### Table of volume per atom and density of states at the Fermi level for crystals of the CdI2 type

For 9 crystals of the CdI2 type, volume per atom and density of states at the Fermi level were calculated with PBEsol using VASP 6.6.1. The results are given below.

| crystal | volume per atom (Å³) | DOS at the Fermi level (states/eV per atom) |
|---|---|---|
| Ta2C | 13.6 | 0.2 |
| Cu2Au | 13.6 | 0.3 |
| In2Au | 22.5 | 0.3 |
| VCr2 | 12.0 | 1.1 |
| NbCo2 | 12.9 | 1.1 |
| VMn2 | 11.3 | 1.2 |
| VCo2 | 10.9 | 1.3 |
| VFe2 | 11.0 | 1.4 |
| Co2Ru | 11.5 | 1.4 |

Density of states at the Fermi level and volume per atom tend to move in opposite directions in this table. Compare In2Au (density of states at the Fermi level 0.3 states/eV per atom, volume per atom 22.5 Å³) with Ta2C (density of states at the Fermi level 0.2 states/eV per atom, volume per atom 13.6 Å³). Here the crystal with the higher density of states at the Fermi level has the larger volume per atom.